### Calculated Young's modulus, maximum zone-centre phonon frequency without LO shift and minimum optical phonon frequency of crystals of space group Imm2

This table shows the Young's modulus, maximum zone-centre phonon frequency without LO shift and minimum optical phonon frequency of 10 crystals of space group Imm2. None of the values is measured: all were calculated in UPET 0.3.1 with PET-MAD-S 1.6.

| crystal | Young's modulus (GPa) | max. phonon at Γ, no LO shift (cm⁻¹) | min. optical phonon at Γ (cm⁻¹) |
|---|---|---|---|
| GeSn5Pb4 | 42.94 | 197.99 | 22.6 |
| ZnHg2Te2Se | 44.85 | 182.69 | 19.8 |
| Al4Cu4Se7S | 76.82 | 400.57 | 45.7 |
| Zn3Be2Te4Se | 78.61 | 482.12 | 49.9 |
| BaZn2Si2 | 89.25 | 283.95 | 71.8 |
| AlIn2As2N | 94.01 | 445.59 | 51.3 |
| AlGaBP3 | 167.82 | 662.22 | 121.8 |
| B5As3N2 | 235.63 | 948.58 | 146.6 |
| NbVP2 | 278.07 | 388.11 | 196.5 |
| TaNb2CN2 | 329.58 | 663.78 | 24.1 |

Of all the crystals listed, TaNb2CN2 has the highest Young's modulus, at 329.58 GPa. The lowest Young's modulus belongs to GeSn5Pb4, at 42.94 GPa. If we compare the Young's modulus with the maximum zone-centre phonon frequency without LO shift, we see a general tendency for a higher Young's modulus to come with a higher maximum zone-centre phonon frequency without LO shift. An exception is NbVP2. Its Young's modulus (278.07 GPa) is higher than that of Zn3Be2Te4Se (78.61 GPa), while its maximum zone-centre phonon frequency without LO shift (388.11 cm⁻¹) is lower than that of Zn3Be2Te4Se (482.12 cm⁻¹). These results do not establish that each crystal can be made. A few of them exist only as entries on paper.